# Table of density, formation energy and mean nearest-neighbour distance for crystals that contain niobium

The density, formation energy and mean nearest-neighbour distance of 13 crystals that contain niobium are tabulated below. I obtained them from calculations with PET-OMat-S, carried out in UPET. The column with the mean atomic mass comes from the formula alone.

| crystal | density (g/cm³) | formation energy (eV/atom) | mean nearest-neighbour distance (Å) | mean atomic mass (u) |
|---|---|---|---|---|
| TaNb2 (cubic Laves) | 10.74 | 0.1457 | 2.87 | 122.25 |
| NbBiTe5 (Pm) | 4.25 | 0.0355 | 2.71 | 134.27 |
| TaNb3 (Fm-3m) | 10.43 | 0.0024 | 2.87 | 114.92 |
| Nb3W (P2/m) | 10.88 | -0.0033 | 2.82 | 115.64 |
| Ti3NbMn4 (C2/m) | 6.98 | -0.2633 | 2.58 | 57.03 |
| Nb2B (CdI2 type) | 7.33 | -0.3143 | 2.27 | 65.54 |
| NbGeSb (P4/nmm) | 8.15 | -0.3339 | 2.78 | 95.77 |
| Ti2TaNbAl12 (Pmmm) | 4.52 | -0.3812 | 2.72 | 43.34 |
| Nb4CN (P2_1/m) | 7.78 | -0.6560 | 2.19 | 66.27 |
| NaLiNb2Se6 (Amm2) | 3.22 | -0.6924 | 2.49 | 68.96 |
| ZrNbC2 (R-3m) | 7.10 | -0.7527 | 2.28 | 52.04 |
| NbVS4 (Cmmm) | 3.90 | -0.7948 | 2.38 | 45.35 |
| Ti2Nb3N5 (P-6m2) | 6.94 | -1.2911 | 2.20 | 44.45 |

TaNb2 has the highest formation energy in the table, at 0.1457 eV/atom, and Ti2Nb3N5 the lowest formation energy, at -1.2911 eV/atom. I see a tendency for the formation energy to follow the mean atomic mass: where the mean atomic mass is higher, the formation energy is mostly higher too.

An example against the trend: NaLiNb2Se6 has a higher mean atomic mass than Ti3NbMn4, 68.96 u compared with 57.03 u, and still a lower formation energy, -0.6924 eV/atom compared with -0.2633 eV/atom. Crystals that contain tantalum (3 of them) average -0.0777 eV/atom in formation energy, while the remaining ones average -0.5066 eV/atom.